The table lists the Poisson's ratio, volume per atom and maximum zone-centre phonon frequency without LO shift of 10 crystals that contain antimony, as calculated with AM05 in SIESTA 5.4.2.

```
crystal,structure,Poisson's ratio,volume per atom (Å³),"max. phonon at Γ, no LO shift (cm⁻¹)"
K2TaSbO6,Fm-3m,0.209,12.83,855.49
Li2TaSbO6,R-3,0.223,10.77,822.48
Al2SbP,P-4m2,0.263,24.92,388.09
LiLaCdSb2,Pmmm,0.280,25.56,382.48
Ga2SbP,P-4m2,0.237,24.66,324.50
AlGaIn2Sb4,P-42m,0.252,32.30,300.69
NiSb,NiAs type,0.310,16.96,288.41
InCu2Sb,P-6m2,0.341,18.62,244.76
GaCu6Sb,Pmm2,0.335,13.17,243.34
Ga2InSb3,Imm2,0.255,31.09,217.44
```

The highest Poisson's ratio in the table is found for InCu2Sb (0.341), the lowest for K2TaSbO6 (0.209). Where the Poisson's ratio is higher, the maximum zone-centre phonon frequency without LO shift is usually lower. One exception is given by NiSb and Ga2InSb3, with values of Poisson's ratio of 0.310 and 0.255 and values of maximum zone-centre phonon frequency without LO shift of 288.41 cm⁻¹ and 217.44 cm⁻¹. Here the crystal with the higher Poisson's ratio, NiSb, has the higher maximum zone-centre phonon frequency without LO shift.

Calculations of this kind do not establish that every one of these crystals can be made. Some of them exist only on paper.